## Maximum shift of a host atom and density of states near the Fermi level, point defects in crystals that contain selenium

The maximum shift of a host atom and density of states near the Fermi level of 7 point defects in crystals that contain selenium were calculated with r2SCAN+rVV10, using VASP 6.6.1, and are given in the table.

```
crystal      crystal structure                                                       defect  max. shift of a host atom (Å)  DOS within 0.4 eV of the Fermi level (states/eV per atom)
TaW2MoSe8                 Pmm2             W-on-Se antisite (site 1 of 4), cell of 24 atoms                           0.10                                                       0.07
TiMo3Te6Se2               P3m1                  Se vacancy (next to 3 Ti), cell of 35 atoms                           2.15                                                       0.16
ScGeSbSe4                  R3m                  Se vacancy (next to 3 Sc), cell of 27 atoms                           0.29                                                       0.26
PtTeSe                    P3m1                          Pt-on-Se antisite, cell of 27 atoms                           0.29                                                       0.26
TiMo3Se4S4                Pmm2  Mo-on-Se antisite (next to 2 Mo and 1 Ti), cell of 24 atoms                           0.13                                                       0.27
TaWSe4                   P-6m2                                 Ta vacancy, cell of 23 atoms                           0.10                                                       0.27
TaWSe2S2                  P3m1                             S interstitial, cell of 25 atoms                           1.27                                                       0.28
```

Between maximum shift of a host atom and density of states near the Fermi level the table shows no evident link.